## Data on point defects in crystals that contain manganese: distance to the site's neighbours, change in volume per atom and maximum gap near the Fermi level

The distance to the site's neighbours, change in volume per atom and maximum gap near the Fermi level of the 10 point defects in crystals that contain manganese in the following table are calculated values, obtained with PBEsol as implemented in Quantum ESPRESSO.

```json
[
  {"crystal": "MnMoO4", "crystal structure": "P2/c", "defect": "Ga-doped, cell of 24 atoms", "mean distance to neighbours (Å)": 2.009, "change in volume (%)": -1.7, "max. gap near the Fermi level (eV)": 0.25},
  {"crystal": "MnS", "crystal structure": "R-3m", "defect": "P-doped, cell of 28 atoms", "mean distance to neighbours (Å)": 2.392, "change in volume (%)": -1.6, "max. gap near the Fermi level (eV)": 0.28},
  {"crystal": "Li2MnO2", "crystal structure": "P-3m1", "defect": "16.7% N", "mean distance to neighbours (Å)": 2.067, "change in volume (%)": -1.5, "max. gap near the Fermi level (eV)": 0.40},
  {"crystal": "MnCuO2", "crystal structure": "P-1", "defect": "Ag-doped, cell of 32 atoms", "mean distance to neighbours (Å)": 2.031, "change in volume (%)": 1.0, "max. gap near the Fermi level (eV)": 0.41},
  {"crystal": "Ca2Mn3O8", "crystal structure": "C2/m", "defect": "Sb-doped, cell of 26 atoms", "mean distance to neighbours (Å)": 2.030, "change in volume (%)": 3.2, "max. gap near the Fermi level (eV)": 0.61},
  {"crystal": "TiMnO3", "crystal structure": "R3c", "defect": "Ag-doped, cell of 40 atoms", "mean distance to neighbours (Å)": 2.381, "change in volume (%)": 0.8, "max. gap near the Fermi level (eV)": 0.65},
  {"crystal": "MnSO4", "crystal structure": "Cmcm", "defect": "4.17% N", "mean distance to neighbours (Å)": 1.553, "change in volume (%)": -1.9, "max. gap near the Fermi level (eV)": 0.72},
  {"crystal": "Li2MnF5", "crystal structure": "C2/c", "defect": "Pt-doped, cell of 32 atoms", "mean distance to neighbours (Å)": 1.976, "change in volume (%)": 2.0, "max. gap near the Fermi level (eV)": 0.96},
  {"crystal": "MgMnO3", "crystal structure": "R-3", "defect": "Zn-doped, cell of 40 atoms", "mean distance to neighbours (Å)": 2.122, "change in volume (%)": 0.1, "max. gap near the Fermi level (eV)": 1.78},
  {"crystal": "ZrMnF6", "crystal structure": "Fm-3m", "defect": "In-doped, cell of 32 atoms", "mean distance to neighbours (Å)": 2.099, "change in volume (%)": -2.6, "max. gap near the Fermi level (eV)": 1.79}
]
```

At one end of the range stands In-doped ZrMnF6, whose maximum gap near the Fermi level of 1.79 eV is the largest in the table, and at the other end Ga-doped MnMoO4, with 0.25 eV. No consistent pattern links the change in volume per atom to the maximum gap near the Fermi level among the crystals listed.